The table lists 8 point defects in crystals that contain nitrogen with their maximum gap near the Fermi level and maximum atomic spin moment. We calculated these values with optB86b-vdW, using VASP 6.6.1. Before computing these properties, we relaxed each structure with PBEsol.

<table>
<tr><th>crystal</th><th>crystal structure</th><th>defect</th><th>max. gap near the Fermi level (eV)</th><th>max. spin moment of an atom (μB)</th></tr>
<tr><td>SiGe5N8</td><td>I-4</td><td>Ge vacancy (site 1 of 2), cell of 27 atoms</td><td>1.35</td><td>0.484</td></tr>
<tr><td>Si3N4</td><td>P6_3/m</td><td>N interstitial, cell of 29 atoms</td><td>3.06</td><td>0.466</td></tr>
<tr><td>AlGa2N3</td><td>Imm2</td><td>Al vacancy, cell of 29 atoms</td><td>1.69</td><td>0.425</td></tr>
<tr><td>Si3Ge3N8</td><td>P-6</td><td>C-doped, cell of 28 atoms</td><td>1.64</td><td>0.370</td></tr>
<tr><td>BN</td><td>–</td><td>Ge-doped, sheet, cell of 32 atoms</td><td>2.68</td><td>0.340</td></tr>
<tr><td>Al5BN6</td><td>R3</td><td>B interstitial, cell of 49 atoms</td><td>1.46</td><td>0.252</td></tr>
<tr><td>Al3B5N8</td><td>Cm</td><td>S-doped, cell of 32 atoms</td><td>0.68</td><td>0.210</td></tr>
<tr><td>Si5GeN8</td><td>R-3m</td><td>Si vacancy (4-fold site), cell of 27 atoms</td><td>2.19</td><td>0.001</td></tr>
</table>

We find no clear trend between the maximum gap near the Fermi level and the maximum atomic spin moment. The maximum gap near the Fermi level reaches its maximum of 3.06 eV for the N interstitial in Si3N4. Its minimum, 0.68 eV, belongs to S-doped Al3B5N8.